This table holds calculated formation energy, volume per atom and band gap for 13 crystals that contain barium. I ran the calculations in the unnamed plane-wave code at the PBEsol level. The mean atomic mass is listed for reference and follows from the formula alone.

| crystal | structure | mean atomic mass (u) | formation energy (eV/atom) | volume per atom (Å³) | band gap (eV) |
|---|---|---|---|---|---|
| BaSi2 | P4_332 | 64.5 | -0.4330 | 24.6 | 0.00 |
| Ba2MoO4 | I4/mmm | 62.1 | -2.5542 | 15.1 | 0.00 |
| BaIn4 | I4/mmm | 119.3 | -0.4020 | 29.3 | 0.00 |
| BaCaPb4 | Pnma | 167.7 | -0.4199 | 32.4 | 0.00 |
| BaNi4O8 | R-3m | 38.5 | -1.1940 | 13.2 | 0.00 |
| Ba2SrSi6 | C2/m | 59.0 | -0.4264 | 23.9 | 0.00 |
| Ba2NbBiO6 | P4/mmm | 67.3 | -2.4113 | 15.6 | 0.00 |
| Ba2SrSn3O9 | P4/mmm | 57.5 | -2.2938 | 13.8 | 1.00 |
| BaNb6O16 | Amm2 | 41.3 | -2.7810 | 13.0 | 1.72 |
| BaHfTi2O7 | Imma | 47.6 | -3.1113 | 12.1 | 2.59 |
| Ba3Zr2O7 | I4/mmm | 58.9 | -3.2681 | 15.8 | 3.15 |
| BaSrZrHfO6 | P4_2/m | 59.1 | -3.3889 | 14.1 | 3.62 |
| Ba3Ta2O8 | R-3m | 69.4 | -3.0185 | 17.1 | 4.52 |

No crystal here has a volume per atom above that of BaCaPb4 (32.4 Å³) or below that of BaHfTi2O7 (12.1 Å³). The volume per atom tends to grow with the mean atomic mass, with some exceptions. The tendency does not hold for Ba2NbBiO6 and Ba2SrSi6. The mean atomic mass of Ba2NbBiO6 is higher (67.3 u against 59.0 u), but its volume per atom (15.6 Å³) is smaller than that of Ba2SrSi6 (23.9 Å³). Separating out the 9 crystals that contain oxygen gives a mean volume per atom of 14.4 Å³ for them and 27.6 Å³ for the rest. In mean atomic mass, Ba2SrSi6 and BaSrZrHfO6 are almost equal, at 59.0 u and 59.1 u. In volume per atom they are not, at 23.9 Å³ and 14.1 Å³.

Calculations of this kind do not show whether all of these crystals can be made, and some of them exist only on paper.